Mean nearest-neighbour distance, formation energy and minimum direct gap for crystals of space group R3m

The table lists mean nearest-neighbour distance, formation energy and minimum direct gap for 14 crystals of space group R3m, calculated with PBEsol in SIESTA 5.4.2. Mean atomic mass is fixed by the formula and is not a calculated quantity.

```
crystal      mean nearest-neighbour distance (Å)  formation energy (eV/atom)  minimum direct gap (eV)  mean atomic mass (u)
SiPbC2                                      1.98                       0.875                     1.03                    65
MgCdO2                                      2.04                      -1.845                     0.71                    42
K2TaNbO6                                    2.12                      -2.795                     1.87                    45
ScCuSO                                      2.14                      -1.816                     1.20                    39
Ga5As3P2                                    2.41                      -0.345                     0.85                    64
Ga5As4P                                     2.44                      -0.335                     0.59                    68
AlTlAsP                                     2.46                      -0.124                     0.15                    84
Ga2In2AsP3                                  2.46                      -0.238                     0.19                    67
Al2In2As3P                                  2.48                      -0.329                     0.76                    67
Mg4TeSeS2                                   2.53                      -1.196                     1.34                    46
Ba2ClF3                                     2.65                      -3.680                     6.07                    61
Cd5Te4S                                     2.73                      -0.350                     0.32                   110
Cd4Te3Se                                    2.75                      -0.357                     0.38                   114
Cd2SnPb2Se5                                 2.93                      -0.537                     0.35                   115
```

Ba2ClF3 has the largest minimum direct gap in the table (6.07 eV), AlTlAsP the smallest (0.15 eV). The table shows a tendency toward a smaller minimum direct gap in crystals with a higher mean atomic mass. SiPbC2 and MgCdO2 depart from this. The mean atomic mass of SiPbC2 is higher (65 u against 42 u), but its minimum direct gap is larger (1.03 eV against 0.71 eV).